### Crystals that contain carbon: calculated minimum optical phonon frequency, Young's modulus, mean nearest-neighbour distance and elastic constant C33

The table below lists the minimum optical phonon frequency, Young's modulus, mean nearest-neighbour distance and elastic constant C33 of 8 crystals that contain carbon, all of which were calculated with MACE-MPA-0 in MACE 0.3.16.

| crystal | min. optical phonon at Γ (cm⁻¹) | Young's modulus (GPa) | mean nearest-neighbour distance (Å) | C33 (GPa) |
|---|---|---|---|---|
| Ga2CO (P3m1) | 95.10 | 131.25 | 1.978 | 214.61 |
| Ti3V2CN4 (R-3m) | 96.25 | 325.08 | 2.087 | 405.86 |
| TiVC2 (P4/mmm) | 241.33 | 485.52 | 2.116 | 671.92 |
| Nb4MoC2N3 (P-6m2) | 80.37 | 378.20 | 2.218 | 691.45 |
| Ge2Sn5C3 (R3m) | 16.78 | 33.12 | 2.221 | 85.37 |
| MgTi6AlC2 (P4/mmm) | 135.02 | 194.01 | 2.263 | 239.28 |
| Hf5CN4 (R-3m) | 70.56 | 381.29 | 2.264 | 438.66 |
| Zr5C2O3 (R-3m) | 64.76 | 227.72 | 2.298 | 295.06 |

The highest elastic constant C33 in the table belongs to Nb4MoC2N3 (691.45 GPa), and the lowest to Ge2Sn5C3 (85.37 GPa). As the Young's modulus becomes higher, the elastic constant C33 generally becomes higher as well, though a few crystals may depart from this pattern. This tendency does not hold everywhere. TiVC2 has a higher Young's modulus than Nb4MoC2N3 (485.52 GPa against 378.20 GPa), yet its elastic constant C33 of 671.92 GPa is lower than the 691.45 GPa of Nb4MoC2N3.

Not all of the crystals considered here are necessarily accessible in practice, as calculations of this kind cannot show that, and some exist only on paper.